The formation energy and density of states near the Fermi level of some crystals of three elements

Below are 15 crystals of three elements. Their formation energy and density of states near the Fermi level come from calculations with PBEsol in VASP. The column with the mean atomic mass needs no calculation. The formula is enough to find it.

| crystal | structure | mean atomic mass (u) | formation energy (eV/atom) | DOS within 0.2 eV of the Fermi level (states/eV per atom) |
|---|---|---|---|---|
| CuSbS2 | Pmn2_1 | 62.4 | -0.2160 | 0.1 |
| Ag5AsBr2 | R-3m | 96.8 | -0.0060 | 0.2 |
| Ge3Sn4C | Pm | 88.1 | 0.3953 | 0.2 |
| InAu4Si | C2 | 155.1 | -0.0632 | 0.3 |
| Au5Br4F | I4/mmm | 132.3 | 0.0743 | 0.3 |
| Al4CoIr | P4/mmm | 59.8 | -0.5470 | 0.4 |
| MgTlGe | P6_3mc | 100.4 | 0.1055 | 0.4 |
| Cd3Ni3Te4 | Pm | 102.4 | -0.1299 | 0.5 |
| LiTiS2 | P-3m1 | 29.7 | -1.5139 | 0.5 |
| Bi2SbS3 | P-3m1 | 106.0 | -0.1304 | 0.5 |
| LiGa2Co | Heusler | 51.3 | -0.3345 | 0.5 |
| ScIrSb | P-62m | 119.6 | -0.7673 | 0.6 |
| TiMoSi4 | Amm2 | 42.7 | -0.4271 | 0.6 |
| Fe3SO6 | R3 | 29.6 | -1.0150 | 0.7 |
| V3GeN | Cmcm | 47.9 | -0.8551 | 0.8 |

Ge3Sn4C has the highest formation energy in the table, at 0.3953 eV/atom. LiTiS2 has the lowest formation energy, at -1.5139 eV/atom. There is a trend in the table. Crystals with a higher density of states near the Fermi level tend to have a lower formation energy.

MgTlGe and CuSbS2 go against this trend. The density of states near the Fermi level of MgTlGe is higher (0.4 states/eV per atom against 0.1 states/eV per atom). But its formation energy is higher (0.1055 eV/atom against -0.2160 eV/atom). Of the crystals in the table, 4 contain sulfur. On average, their formation energy is -0.7188 eV/atom. For the remaining ones it is -0.2323 eV/atom.